**Band gaps across crystals that contain bromine**

Here are 10 crystals that contain bromine with their band gaps. The values come from PBE calculations run in VASP 6.6.1. The values for mean atomic mass follow from the formula alone and weren't calculated.

```
crystal     structure  band gap (eV)  mean atomic mass (u)
BaBr2           P-62m          3.881                 99.05
RbTl5BrCl5       Pmmm          2.628                113.71
CsGeI2Br         Pmmm          1.615                107.85
YBi2BrO4       P4/mmm          1.378                 81.35
In2CuSe3Br         P1          0.564                 87.14
K2HgSnBr6      P4/mmm          0.000                 87.69
VBrN             Cmmm          0.000                 48.28
Sr2CuCBr       P4/mmm          0.000                 66.14
Co2PBr          P-6m2          0.000                 57.19
WMoBr2N2        P-6m2          0.000                 77.94
```

There is a general tendency for the band gap to be larger where the mean atomic mass is higher, with some exceptions. K2HgSnBr6 doesn't fit that tendency. Its mean atomic mass is higher than that of YBi2BrO4 (87.69 u against 81.35 u), yet its band gap is smaller (0.000 eV against 1.378 eV).